Here we give the lattice parameter a and density of 12 crystals of space group F-43m that contain sulfur. The values come from PBE calculations in VASP 6.6.1. Note one point about the mean atomic mass. It is taken from the formula, not calculated.

| crystal | mean atomic mass (u) | a (Å) | density (g/cm³) |
|---|---|---|---|
| TaPtS4 | 84 | 7.23 | 8.8 |
| InReS4 | 72 | 7.47 | 6.9 |
| PtSeS4 | 67 | 7.53 | 6.2 |
| HfS4 | 61 | 7.38 | 5.1 |
| TiMoS4 | 45 | 7.15 | 4.9 |
| TiSnS4 | 49 | 7.56 | 4.5 |
| Hf3S5 | 87 | 10.43 | 4.1 |
| ScSiS4 | 34 | 7.51 | 3.2 |
| Sb3S5 | 66 | 10.57 | 3.0 |
| Zr2BeS4 | 46 | 9.16 | 2.8 |
| Zn3CuS4 | 48 | 10.16 | 2.5 |
| Li5BiS | 39 | 9.23 | 2.3 |

In most cases, a crystal with a larger lattice parameter a has a lower density. This is a tendency, not a law. TiMoS4 and InReS4 are a counterexample. With 7.47 Å against 7.15 Å, InReS4 has the larger lattice parameter a. But its density is higher: 6.9 g/cm³, against 4.9 g/cm³ for TiMoS4. Compare Hf3S5 with Zr2BeS4 as well. Their lattice parameters a are 10.43 Å and 9.16 Å, so the lattice parameter a of Hf3S5 is larger. Their densities are 4.1 g/cm³ and 2.8 g/cm³. The density of Hf3S5 is thus higher, which again goes against the trend. InReS4 and ScSiS4 have nearly the same lattice parameter a: 7.47 Å and 7.51 Å. Their density differs clearly, 6.9 g/cm³ against 3.2 g/cm³. Measured volumes are usually slightly smaller than those from PBE. As a result, the calculated densities are slightly too low.